Worked example: density, density of states near the Fermi level and mean nearest-neighbour distance of crystals of three elements

Using GPAW 26.7.0 at the PBE level, we computed the density, density of states near the Fermi level and mean nearest-neighbour distance of 12 crystals of three elements. The table collects these results.

```
crystal                density (g/cm³)  DOS within 0.2 eV of the Fermi level (states/eV per atom)  mean nearest-neighbour distance (Å)
Cu2BrN (P-4m2)                     5.5                                                        0.6                                 2.11
Na2InTl (F-43m)                    5.7                                                        0.3                                 3.26
Cd3Te2S (P-3m1)                    6.7                                                        0.3                                 2.92
TaCrSe4 (Cmmm)                     6.7                                                        0.4                                 2.51
GaAuSe2 (I-42m)                    7.2                                                        0.8                                 2.56
Zr4HfN5 (I4/m)                     8.5                                                        0.3                                 2.27
PdCu3N (Pm-3m)                     8.7                                                        0.1                                 2.11
Ni3SnBi (P-6m2)                   10.0                                                        0.6                                 2.52
CuAgPt (half-Heusler)             11.8                                                        0.3                                 2.56
MgAu4Ge (P-6m2)                   13.4                                                        0.4                                 2.75
InPt5P (P4/mmm)                   16.5                                                        0.2                                 2.56
NiIrW2 (Pmmm)                     17.9                                                        0.7                                 2.67
```

Ni3SnBi (2.52 Å) and InPt5P (2.56 Å) are close in mean nearest-neighbour distance, yet they stand well apart in density, at 10.0 g/cm³ and 16.5 g/cm³. For these crystals, the mean nearest-neighbour distance and the density appear to vary independently of each other.